Data set: work function and density of states near the Fermi level of films that contain platinum

For 8 films that contain platinum, we report the work function and density of states near the Fermi level as obtained from calculations with r2SCAN, run in VASP.

```
crystal        crystal structure   film  work function (eV)  DOS within 0.2 eV of the Fermi level (states/eV per atom)
Fe3Pt(311)            Cu3Au type  6.6 Å               4.374                                                       0.83
PtGe(001)                   Pnma  6.1 Å               4.763                                                       0.46
CoPtO2(11-20)               R-3m  4.2 Å               4.797                                                       0.52
PtRu3(100)                  Imm2  6.8 Å               4.848                                                       1.20
NiPt3Si4(010)             P2_1/m  8.8 Å               4.980                                                       0.34
CdPt3(111)            Cu3Au type  6.9 Å               5.051                                                       0.93
PtRu5(010)                  Pmmn  6.4 Å               5.279                                                       1.15
Pt3O4(111)                 Pm-3n  6.4 Å               5.613                                                       0.80
```

The work function ranges from 4.374 eV for Fe3Pt(311) up to 5.613 eV for Pt3O4(111). There is no evident connection between the work function and the density of states near the Fermi level of the crystals listed here.